Volume per atom and maximum atomic spin moment of crystals that contain manganese

Using VASP 6.6.1 with vdW-DF-cx, we calculated the volume per atom and maximum atomic spin moment of 9 crystals that contain manganese. The table summarises these values.

```
crystal      structure  volume per atom (Å³)  max. spin moment of an atom (μB)
MnFe2Co2Ni7      P-4m2                  10.7                              3.02
MnCo              Cmmm                  10.8                              1.75
MnFe2Co           Pmmm                  10.9                              2.42
MnCoIrSi         F-43m                  12.3                              3.24
MnW               Cmmm                  13.4                              1.41
MnAl2         fluorite                  16.8                              2.68
BaMn2Sn2        I4/mmm                  24.5                              3.50
BaMn2In2        I4/mmm                  25.0                              3.71
BaMn2Pb2        I4/mmm                  26.2                              3.62
```

Among these crystals, BaMn2In2 has the largest maximum atomic spin moment, at 3.71 μB, and MnW the smallest maximum atomic spin moment, at 1.41 μB. Crystals with a larger volume per atom mostly have a larger maximum atomic spin moment as well, although this is a tendency rather than a strict rule. Not every pair follows this. Although MnW has a larger volume per atom than MnFe2Co2Ni7 (13.4 Å³ against 10.7 Å³), its maximum atomic spin moment is smaller (1.41 μB against 3.02 μB). Although MnFe2Co2Ni7 and MnCo share nearly the same volume per atom, 10.7 Å³ and 10.8 Å³, they differ clearly in maximum atomic spin moment, which is 3.02 μB for MnFe2Co2Ni7 and 1.75 μB for MnCo. If we separate out the 3 crystals that contain barium, their maximum atomic spin moment averages 3.61 μB. For the rest, the average is 2.42 μB.